This table gives calculated values of the net spin moments per atom for 15 crystals that contain oxygen, obtained with revPBE in FLEUR. Structural relaxation preceded the calculations and was done with PBE. The mean atomic mass follows from the formula of each crystal and therefore does not depend on the calculations.

```json
[
  {"crystal": "YTiO3", "structure": "P3m1", "mean atomic mass (u)": 37, "net moment per atom (μB)": 0.20},
  {"crystal": "Cr2FeO4", "structure": "spinel", "mean atomic mass (u)": 32, "net moment per atom (μB)": 0.29},
  {"crystal": "MnO", "structure": "R-3m", "mean atomic mass (u)": 35, "net moment per atom (μB)": 0.00},
  {"crystal": "VO2", "structure": "P4_2/mnm", "mean atomic mass (u)": 28, "net moment per atom (μB)": 0.33},
  {"crystal": "La2FeBiO6", "structure": "R-3", "mean atomic mass (u)": 64, "net moment per atom (μB)": 0.50},
  {"crystal": "ZnCr2O4", "structure": "spinel", "mean atomic mass (u)": 33, "net moment per atom (μB)": 0.86},
  {"crystal": "Ba2CaOsO6", "structure": "Fm-3m", "mean atomic mass (u)": 60, "net moment per atom (μB)": 0.20},
  {"crystal": "La2AlFeO6", "structure": "R-3", "mean atomic mass (u)": 46, "net moment per atom (μB)": 0.50},
  {"crystal": "MnCdO2", "structure": "Pmmm", "mean atomic mass (u)": 50, "net moment per atom (μB)": 0.00},
  {"crystal": "LiNiO2", "structure": "R-3m", "mean atomic mass (u)": 24, "net moment per atom (μB)": 0.25},
  {"crystal": "GdYO2", "structure": "R3m", "mean atomic mass (u)": 70, "net moment per atom (μB)": 1.70},
  {"crystal": "FeO", "structure": "R-3m", "mean atomic mass (u)": 36, "net moment per atom (μB)": 0.00},
  {"crystal": "CoO", "structure": "R-3m", "mean atomic mass (u)": 37, "net moment per atom (μB)": 0.00},
  {"crystal": "Ba2NiMoO6", "structure": "Fm-3m", "mean atomic mass (u)": 53, "net moment per atom (μB)": 0.20},
  {"crystal": "MnCdO2", "structure": "R-3m", "mean atomic mass (u)": 50, "net moment per atom (μB)": 1.24}
]
```

The table shows no clear relation between net spin moment per atom and mean atomic mass.